# Table of mean nearest-neighbour distance, effective electron mass and minimum direct gap for crystals that contain bromine

Each of the 11 crystals that contain bromine below is given with its mean nearest-neighbour distance, effective electron mass and minimum direct gap. These were calculated with PBE+D3 in SIESTA.

\begin{tabular}{lrrrr}
\hline
crystal & structure & mean nearest-neighbour distance (Å) & electron mass (mₑ) & minimum direct gap (eV) \\
\hline
BaBrF & P4/nmm & 2.901 & 0.578 & 5.2 \\
BaCaBr2F2 & R3m & 2.633 & 0.508 & 5.0 \\
Cs2LiBiBr6 & Fm-3m & 3.003 & 0.487 & 3.1 \\
Na6CdBr8 & Fm-3m & 2.902 & 0.427 & 3.5 \\
KBr & rock salt & 3.324 & 0.387 & 4.5 \\
RbBr & rock salt & 3.507 & 0.378 & 4.3 \\
NaBr & rock salt & 2.985 & 0.322 & 4.3 \\
Cs2CdSnBr5Cl & Amm2 & 2.976 & 0.284 & 1.7 \\
Bi2IBr & Cm & 3.038 & 0.276 & 0.3 \\
LiAuIBr & P3m1 & 2.712 & 0.236 & 0.9 \\
K2SnPbBr6 & P4/mmm & 3.149 & 0.153 & 0.9 \\
\hline
\end{tabular}

Most pairs of crystals follow one pattern. The one with the larger effective electron mass also has the larger minimum direct gap. This does not hold for Cs2LiBiBr6 and RbBr. Cs2LiBiBr6 has the larger effective electron mass of the two, 0.487 mₑ against 0.378 mₑ. Its minimum direct gap of 3.1 eV is smaller than the 4.3 eV of RbBr.

Going down the group in NaBr 0.322 mₑ, KBr 0.387 mₑ, RbBr 0.378 mₑ, the effective electron mass does not change in one direction throughout. At 0.578 mₑ, the effective electron mass of BaBrF is the largest here. The effective electron mass of K2SnPbBr6, 0.153 mₑ, is the smallest. Whether every crystal here can be made is not shown by such calculations. Some exist only on paper.